## Table of change in volume per atom, density of states near the Fermi level and distance to the site's neighbours for point defects in crystals that contain ruthenium

The data cover 8 point defects in crystals that contain ruthenium. Their change in volume per atom, density of states near the Fermi level and distance to the site's neighbours were computed in the unnamed code at the r2SCAN+SOC level.

```
crystal      crystal structure                      defect  change in volume (%)  DOS within 0.4 eV of the Fermi level (states/eV per atom)  mean distance to neighbours (Å)
VRu                  CsCl type  Ti-doped, cell of 32 atoms                 0.488                                                        1.5                             2.59
RuSi                 CsCl type  In-doped, cell of 32 atoms                 1.974                                                        0.1                             2.63
AlRu                 CsCl type  Mg-doped, cell of 32 atoms                 0.687                                                        0.8                             2.63
Ru3Mo                 P6_3/mmc                     16.7% V                -0.595                                                        1.0                             2.68
Ru                         hcp                    6.25% Ag                 1.485                                                        0.9                             2.73
NbAlRu2                Heusler  Cd-doped, cell of 32 atoms                 1.036                                                        0.2                             2.74
Al6Ni3PtRu2             P4/mmm                    16.7% Ge                 1.457                                                        0.4                             2.80
Ti4AlRu5                P4/mmm                    12.5% Hf                 1.782                                                        0.3                             2.86
```

Ti-doped VRu has the highest density of states near the Fermi level, with 1.5 states/eV per atom. In-doped RuSi has the lowest, with 0.1 states/eV per atom. The density of states near the Fermi level mostly falls as the change in volume per atom rises. Crystals with a larger change in volume per atom usually show a lower density of states near the Fermi level. Ru with 6.25% Ag and Cd-doped NbAlRu2 go against this tendency. Ru with 6.25% Ag has the larger change in volume per atom of the two (1.485 % against 1.036 %). Yet its density of states near the Fermi level is higher (0.9 states/eV per atom against 0.2 states/eV per atom). For the 4 crystals that contain aluminium, the density of states near the Fermi level averages 0.4 states/eV per atom. For all others it averages 0.9 states/eV per atom.